### Calculated minimum direct gaps of crystals that contain silicon

For 9 crystals that contain silicon, the minimum direct gaps were calculated with PW91 using GPAW, and the results are collected in the table below. Prior to these calculations, the crystal structures were relaxed with PBEsol. The mean atomic mass listed in the table is not a result of the calculations but follows directly from the chemical formula.

<table>
<tr><th>crystal</th><th>mean atomic mass (u)</th><th>minimum direct gap (eV)</th></tr>
<tr><td>SiO2 (rutile)</td><td>20.0</td><td>5.2</td></tr>
<tr><td>SiO2 (P3_221)</td><td>20.0</td><td>6.2</td></tr>
<tr><td>Si3N4 (P6_3/m)</td><td>20.0</td><td>4.5</td></tr>
<tr><td>Si7GeC8 (P3m1)</td><td>22.8</td><td>3.4</td></tr>
<tr><td>Si3GeO8 (P3)</td><td>23.7</td><td>5.0</td></tr>
<tr><td>Sc2SiGeO7 (Cm)</td><td>27.5</td><td>4.6</td></tr>
<tr><td>Si7PbC8 (P3m1)</td><td>31.2</td><td>0.9</td></tr>
<tr><td>Zr3Si3N8 (C2)</td><td>33.6</td><td>1.6</td></tr>
<tr><td>SnSiO4 (P2_1)</td><td>35.1</td><td>3.2</td></tr>
</table>

Of the crystals in the table, SiO2 (P3_221) has the largest minimum direct gap (6.2 eV) and Si7PbC8 the smallest (0.9 eV). A tendency can be observed for the minimum direct gap to be smaller in crystals whose mean atomic mass is higher, though not without exceptions. Compared with Si3N4, Si3GeO8 has the higher mean atomic mass (23.7 u against 20.0 u) and nevertheless the larger minimum direct gap (5.0 eV against 4.5 eV), contrary to the tendency. Among the 5 crystals that contain oxygen, the minimum direct gap averages 4.8 eV, whereas the remaining crystals average 2.6 eV.